Calculations with PBE+D3 in GPAW give the effective electron mass and band gap of the 12 crystals that contain phosphorus collected in the table. The geometries were not relaxed with the method used here but beforehand with PBEsol.

| crystal | structure | electron mass (mₑ) | band gap (eV) |
|---|---|---|---|
| AlGa2As2P | I-4m2 | 0.09 | 1.4 |
| Al2AsP | R3m | 0.31 | 1.4 |
| Al3AsP2 | P3m1 | 0.33 | 1.3 |
| Al4Ga4AsP7 | P3m1 | 0.32 | 1.2 |
| Ga5InAs2P4 | P1 | 0.11 | 1.0 |
| CaCd2P2 | P-3m1 | 0.12 | 1.0 |
| GaIn2AsP2 | Cc | 0.05 | 0.7 |
| Ga2In2AsP3 | Pm | 0.07 | 0.7 |
| AlGaIn2As3P | Cm | 0.05 | 0.6 |
| GaIn5As2P4 | P1 | 0.04 | 0.5 |
| In4AsP3 | Cm | 0.03 | 0.4 |
| In4AsP3 | P3m1 | 0.04 | 0.4 |

As a rule, though not always, the crystals whose effective electron mass is larger are also those whose band gap is larger. An exception is Al4Ga4AsP7: its effective electron mass is larger than that of AlGa2As2P (0.32 mₑ against 0.09 mₑ), yet its band gap is smaller (1.2 eV against 1.4 eV).